**Calculated density of states near the Fermi level and defect formation energy of oxygen interstitials**

Below we give the density of states near the Fermi level and defect formation energy for 7 oxygen interstitials, as calculated with PBEsol in the unnamed plane-wave code.

| crystal | crystal structure | defect | DOS within 0.4 eV of the Fermi level (states/eV per atom) | defect formation energy (eV) |
|---|---|---|---|---|
| Ta2BP | R-3m | O interstitial, cell of 29 atoms | 0.352 | -0.742 |
| Mn3Ni2PtSb3 | P3m1 | O interstitial, cell of 37 atoms | 0.337 | -0.115 |
| Ni3PtSi4 | Amm2 | O interstitial, cell of 33 atoms | 0.280 | -0.584 |
| CrWSi4 | C2/m | O interstitial, cell of 37 atoms | 0.231 | 1.331 |
| Rb2SbCl6 | Fm-3m | O interstitial, cell of 37 atoms | 0.185 | 0.204 |
| TiB2 | P6/mmm | O interstitial, cell of 25 atoms | 0.183 | 2.519 |
| ScHf6N8 | Fm-3m | O interstitial, cell of 31 atoms | 0.145 | 0.744 |

The highest density of states near the Fermi level belongs to the O interstitial in Ta2BP (0.352 states/eV per atom) and the lowest density of states near the Fermi level to the O interstitial in ScHf6N8 (0.145 states/eV per atom). A higher defect formation energy mostly goes with a lower density of states near the Fermi level in this set. The O interstitial in Mn3Ni2PtSb3 and the O interstitial in Ni3PtSi4 illustrate a departure: the defect formation energy is -0.115 eV for the O interstitial in Mn3Ni2PtSb3 and -0.584 eV for the O interstitial in Ni3PtSi4, but the density of states near the Fermi level of the O interstitial in Mn3Ni2PtSb3 (0.337 states/eV per atom) is higher than that of the O interstitial in Ni3PtSi4 (0.280 states/eV per atom). We consider only neutral defects, and their energies use the pure elements as reference for added or removed atoms.